Calculated distance to the site's neighbours and change in volume per atom for point defects in crystals that contain ruthenium

These 17 point defects in crystals that contain ruthenium are listed with their distance to the site's neighbours and change in volume per atom, which we calculated with MACE-MPA-0 in MACE 0.3.16.

| crystal | crystal structure | defect | mean distance to neighbours (Å) | change in volume (%) |
|---|---|---|---|---|
| Ta3Ru | P4/mmm | Au-doped, cell of 32 atoms | 2.83 | 0.574 |
| Sr2HfRuO6 | C2/m | La-doped, cell of 40 atoms | 2.82 | 0.042 |
| Al6Ni3PtRu2 | P4/mmm | 8.33% Ge | 2.79 | 0.635 |
| ThRu2 | I4_1/amd | Pt-doped, +1% biaxial strain in the (001) plane, cell of 24 atoms | 2.76 | 0.223 |
| Ru4Si3Ge | R3 | 25% Mn | 2.69 | -2.544 |
| IrRu | R-3m | Co-doped, cell of 32 atoms | 2.69 | -0.609 |
| CoRu2Mo | P4/mmm | 25% Ti | 2.68 | -0.077 |
| TaCo2Ru | P4/mmm | Pd-doped, cell of 32 atoms | 2.67 | 0.203 |
| RuSi | P2_13 | 6.25% Fe | 2.66 | -0.774 |
| Fe2Ni3PdRu2 | P4mm | 8.33% Ag | 2.66 | 1.496 |
| CoRu2Sn | Heusler | Mo-doped, cell of 32 atoms | 2.66 | 0.293 |
| AlRu | CsCl type | Mo-doped, cell of 32 atoms | 2.60 | 0.609 |
| IrRu3O8 | Pmmm | Fe-doped, cell of 24 atoms | 2.03 | -0.187 |
| AlRuO4 | P2_1/c | N-doped, cell of 36 atoms | 2.01 | 0.744 |
| IrRuO4 | P-42_1m | Al-doped, cell of 24 atoms | 1.94 | -1.697 |
| Sr2TiRuO6 | P4/mmm | 8.33% N | 1.81 | 0.488 |
| SrRuP2O8 | C2/m | 12.5% N | 1.66 | -0.476 |

Plot change in volume per atom against distance to the site's neighbours for this set and you get a scatter without an obvious trend. Fe2Ni3PdRu2 with 8.33% Ag has the largest change in volume per atom in the table, 1.496 %, while Ru4Si3Ge with 25% Mn has the smallest, -2.544 %. Ru4Si3Ge with 25% Mn and Pd-doped TaCo2Ru match in distance to the site's neighbours, 2.69 Å to 2.67 Å, yet differ clearly in change in volume per atom, -2.544 % to 0.203 %. Split the table: the 3 crystals that contain iridium average -0.831 % in change in volume per atom, the remaining ones 0.103 %.